Maximum gap near the Fermi level and maximum atomic spin moment for a set of point defects in crystals that contain oxygen

For 6 point defects in crystals that contain oxygen, the maximum gap near the Fermi level and maximum atomic spin moment were calculated with SCAN using VASP 6.6.1 and are given below. The crystal structures had previously been relaxed with PBEsol.

```
crystal   crystal structure                                      defect  max. gap near the Fermi level (eV)  max. spin moment of an atom (μB)
Ca3P2O8                R-3m                                      25% Si                               6.154                               0.2
NaSbO3                  R-3                Na vacancy, cell of 39 atoms                               3.242                               0.1
NaCrO2                 R-3m                   S-doped, cell of 28 atoms                               2.516                               2.9
YScNb2O8                 P2  Nb vacancy (4-fold site), cell of 23 atoms                               1.911                               0.9
CeO2               fluorite                Ce vacancy, cell of 23 atoms                               1.583                               0.4
CrFeO3                  R32                  Mn-doped, cell of 40 atoms                               0.761                               4.0
```

- Crystals with a larger maximum gap near the Fermi level tend to have a smaller maximum atomic spin moment.
- The tendency is not followed by S-doped NaCrO2 and the Ce vacancy in CeO2. Although the maximum gap near the Fermi level of S-doped NaCrO2 is larger (2.516 eV against 1.583 eV), its maximum atomic spin moment is larger than that of the Ce vacancy in CeO2 (2.9 μB against 0.4 μB).
- The largest maximum gap near the Fermi level in the table is found for Ca3P2O8 with 25% Si (6.154 eV), the smallest for Mn-doped CrFeO3 (0.761 eV).